**Band gap and effective electron mass across a set of crystals that contain zinc**

The table summarizes revTPSS results from VASP for the band gap and effective electron mass of 17 crystals that contain zinc. The crystal structures had been relaxed beforehand with r2SCAN. The mean atomic mass in the table requires no calculation, since it follows from the formula.

```
crystal	structure	band gap (eV)	electron mass (mₑ)	mean atomic mass (u)
MgZnSiGeO6	Cc	3.31	0.37	29
Sc3Zn2AlO8	R-3m	3.27	0.35	30
Mg3ZnSi2Ge2O12	P1	3.26	0.38	27
MgZn3Si2Ge2O12	P1	3.05	0.35	31
Zn2AlGa3O8	R-3m	2.87	0.25	35
MgZnSn2O6	R3	1.93	0.24	42
Zn2AlIn3O8	R-3m	1.69	0.21	45
Zn2SiSnN4	Pc	1.46	0.18	42
Zn4SiSnO8	F-43m	1.44	0.23	38
Zn2TeSe	I-42d	1.38	0.10	84
ZnIn4CdS8	F-43m	1.36	0.13	64
Zn3CdSe3S	R3m	1.33	0.11	72
ZnSn2PbO6	R3	0.98	0.44	61
Zn5Te4Se	R3m	0.89	0.12	92
ZnCdSn4O10	Amm2	0.83	0.20	51
ZnSnO2	Pmmn	0.58	0.16	54
ZnCuSn4O10	Amm2	0.51	0.23	48
```

Of all entries, ZnSn2PbO6 shows the largest effective electron mass, 0.44 mₑ, and Zn2TeSe the smallest, 0.10 mₑ. Broadly, crystals with a larger effective electron mass tend to have a lower mean atomic mass. Not every crystal follows this pattern. Compare ZnSn2PbO6 and Zn4SiSnO8, whose effective electron mass values are 0.44 mₑ and 0.23 mₑ, respectively. Although the effective electron mass of ZnSn2PbO6 is larger, its mean atomic mass (61 u) is higher than that of Zn4SiSnO8 (38 u). Of the crystals in the table, 12 contain oxygen. Their mean effective electron mass is 0.28 mₑ, against 0.13 mₑ for the others.